### Point defects in crystals that contain cadmium, calculated density of states near the Fermi level and distance to the site's neighbours

The table below lists the density of states near the Fermi level and distance to the site's neighbours of 7 point defects in crystals that contain cadmium, calculated with PBE in VASP.

| crystal | crystal structure | defect | DOS within 0.4 eV of the Fermi level (states/eV per atom) | mean distance to neighbours (Å) |
|---|---|---|---|---|
| MgCdSn2Se4 | Cmmm | 12.5% Cl | 0.165 | 3.04 |
| CdGeN2 | R3m | In-doped, cell of 28 atoms | 0.079 | 2.15 |
| CdO | rock salt | F-doped, cell of 32 atoms | 0.037 | 2.49 |
| Cd2SeS | R-3m | 14.3% Br | 0.076 | 3.00 |
| MgCd | P3m1 | 16.7% Li | 0.347 | 3.11 |
| Li4In2CdPd | R3m | Mg-doped, cell of 32 atoms | 0.345 | 3.10 |
| Cd | hcp | 4.17% Ag, +2% biaxial strain in the (0001) plane | 0.334 | 3.13 |

Crystals with a larger distance to the site's neighbours generally had a higher density of states near the Fermi level as well. F-doped CdO and In-doped CdGeN2 went against this trend. F-doped CdO had the larger distance to the site's neighbours of the two (2.49 Å against 2.15 Å), yet its density of states near the Fermi level was lower: 0.037 states/eV per atom against 0.079 states/eV per atom. Of all entries, Cd with 4.17% Ag had the largest distance to the site's neighbours (3.13 Å) and In-doped CdGeN2 the smallest (2.15 Å).